Listed are 12 crystals that contain lanthanum with their elastic constant C44, formation energy, Debye temperature and elastic constant C13, all computed at the SevenNet-l3i5 level in SevenNet 0.13.0.

| crystal | structure | C44 (GPa) | formation energy (eV/atom) | elastic Debye temperature (K) | C13 (GPa) |
|---|---|---|---|---|---|
| LaAl2B | P6_222 | 9.04 | -0.227 | 249.7 | 52.6 |
| Ca3La3Pb2 | R-3m | 11.28 | -0.389 | 155.9 | 18.7 |
| La2HC | R-3m | 21.93 | -0.340 | 254.5 | 34.4 |
| RbLaHf2S6 | P4/mmm | 23.81 | -1.619 | 295.5 | 43.9 |
| LaAlGe | I4_1md | 36.42 | -0.732 | 287.6 | 58.0 |
| La2HSe2F | P-6m2 | 36.87 | -2.276 | 305.3 | 36.0 |
| LaTa2CuO7 | I-4m2 | 37.56 | -2.645 | 374.0 | 77.9 |
| LaTaSi2O8 | I-4m2 | 49.97 | -2.839 | 474.8 | 118.6 |
| La2YAl3O9 | P-3m1 | 66.53 | -3.266 | 600.8 | 103.8 |
| KLaHf2O6 | P4/mmm | 71.53 | -3.296 | 472.5 | 97.6 |
| KLaSn2O6 | P4/mmm | 71.84 | -2.120 | 502.2 | 87.8 |
| La2MgSiO6 | P4/mmm | 96.82 | -3.014 | 589.7 | 116.0 |

The highest formation energy belongs to LaAl2B (-0.227 eV/atom), the lowest formation energy to KLaHf2O6 (-3.296 eV/atom). Debye temperature and formation energy tend to run opposite ways: a higher Debye temperature mostly means a lower formation energy. Against this, KLaSn2O6 has a higher Debye temperature than LaTa2CuO7 (502.2 K against 374.0 K) but a higher formation energy (-2.120 eV/atom against -2.645 eV/atom). Crystals that contain oxygen (6 in the table) average -2.863 eV/atom in formation energy, the remaining ones -0.930 eV/atom.